This table lists the outward shift of the neighbours, maximum shift of a host atom and density of states near the Fermi level of 8 point defects in crystals that contain nitrogen. All values were calculated with PBEsol in Quantum ESPRESSO 7.5.

```
crystal    crystal structure                                              defect  mean outward shift of neighbours (Å)  max. shift of a host atom (Å)  DOS within 0.4 eV of the Fermi level (states/eV per atom)
B3PN2                   P3m1                         P vacancy, cell of 23 atoms                                  -0.1                           0.24                                                      0.136
AlB4P2N3                  Cm    Al-on-P antisite (4-fold site), cell of 30 atoms                                   0.1                           0.19                                                      0.052
TaNbCN                  Amm2          Nb vacancy (site 1 of 3), cell of 23 atoms                                   0.0                           0.15                                                      0.337
Hf4CN3                  Cmmm  Hf vacancy (next to 1 C and 5 N), cell of 31 atoms                                   0.1                           0.12                                                      0.210
Zr2HfTiN4                R3m                        Hf vacancy, cell of 31 atoms                                   0.1                           0.11                                                      0.312
ZrTi5N6                P-3m1          Ti vacancy (site 1 of 3), cell of 47 atoms                                   0.1                           0.09                                                      0.362
TiNbCN                P4/mmm                         C vacancy, cell of 31 atoms                                   0.1                           0.08                                                      0.398
ZrN                rock salt                        Zr vacancy, cell of 31 atoms                                   0.1                           0.06                                                      0.317
```

Now compare maximum shift of a host atom and density of states near the Fermi level. Crystals with a larger maximum shift of a host atom mostly have a lower density of states near the Fermi level. This is a tendency, not a strict rule. Here is a case that breaks the rule. The Nb vacancy in TaNbCN has a maximum shift of a host atom of 0.15 Å, the Hf vacancy in Zr2HfTiN4 one of 0.11 Å. So the maximum shift of a host atom is larger for the Nb vacancy in TaNbCN. Its density of states near the Fermi level is 0.337 states/eV per atom, though, and that is higher than 0.312 states/eV per atom for the Hf vacancy in Zr2HfTiN4. Compare two groups. Group one: the 3 crystals that contain titanium, with a mean density of states near the Fermi level of 0.357 states/eV per atom. Group two: the rest, with 0.210 states/eV per atom. In this set, the C vacancy in TiNbCN has the highest density of states near the Fermi level: 0.398 states/eV per atom. The Al-on-P antisite in AlB4P2N3 lies at the other end, with 0.052 states/eV per atom.